The following table brings together 10 point defects in crystals that contain aluminium, with distance to the site's neighbours, substitution energy and change in volume per atom for each, as calculated with MACE-MPA-0 in the program MACE.

```
crystal,crystal structure,defect,mean distance to neighbours (Å),substitution energy (eV),change in volume (%)
TiAlCu6,Pmm2,"Ga-doped, cell of 32 atoms",2.6283,0.4,0.222
AlNi,CsCl type,"Ga-doped, cell of 32 atoms",2.5072,0.6,0.200
AlGa3Sb4,Pm,"Ge-doped, cell of 32 atoms",2.7201,0.8,0.141
AlIn3BiSb3,R3m,"Ge-doped, cell of 32 atoms",2.8249,0.8,0.694
Al2CuPt2,P3m1,"Ru-doped, cell of 30 atoms",2.6433,1.4,-0.291
AlPt2,Pnma,"Sn-doped, cell of 24 atoms",2.7736,1.7,2.146
Al2Ru,I4/mmm,"Cu-doped, cell of 27 atoms",2.7931,2.1,0.282
LaAlO3,I4/mcm,"Ge-doped, cell of 40 atoms",1.9089,4.4,0.345
AlGa2N3,Cmc2_1,"Hg-doped, cell of 24 atoms",2.2001,6.7,3.759
Al2O3,R3m,"P-doped, cell of 35 atoms",2.2626,8.8,6.612
```

Broadly speaking, a higher substitution energy goes hand in hand with a larger change in volume per atom in this table. Not every crystal follows suit. Although Ru-doped Al2CuPt2 exceeds Ga-doped TiAlCu6 in substitution energy, with 1.4 eV against 0.4 eV, its change in volume per atom of −0.291 % is smaller than that of Ga-doped TiAlCu6, which is 0.222 %. Ga-doped TiAlCu6 has the lowest substitution energy in the table (0.4 eV), and P-doped Al2O3 the highest (8.8 eV). All defects are taken as neutral, with energies given for atoms exchanged with the pure elements.